Calculated band gap and ionisation energy for films that contain calcium

Each of the 7 films that contain calcium in the table was calculated with HISS in the unnamed plane-wave code, and the columns give the band gap and ionisation energy that came out. Before these calculations, the structures had already been relaxed with HSE06.

| crystal | crystal structure | film | band gap (eV) | ionisation energy (eV) |
|---|---|---|---|---|
| SrCa4O5(010) | C2/m | 6.8 Å | 3.85 | 4.86 |
| Ca2PN3(001) | Cmce | 5.6 Å | 3.63 | 5.03 |
| CaWO4(101) | I4_1/a | 9.5 Å | 6.83 | 7.91 |
| CaO2(010) | C2/c | 8.9 Å | 3.87 | 4.92 |
| CaMoO4(101) | I4_1/a | 4.7 Å | 6.85 | 8.97 |
| Ca2Ge3O8(110) | C2/m | 10.3 Å | 5.78 | 8.39 |
| CaF2(311) | fluorite | 6.5 Å | 9.11 | 10.50 |

Sorted from the highest ionisation energy to the lowest ionisation energy, the list starts with CaF2(311) at 10.50 eV and ends with SrCa4O5(010) at 4.86 eV. There is a tendency in the table: a higher ionisation energy mostly comes with a larger band gap. Compare Ca2PN3(001) with SrCa4O5(010). Although Ca2PN3(001) has a higher ionisation energy (5.03 eV versus 4.86 eV), its band gap is smaller (3.63 eV versus 3.85 eV).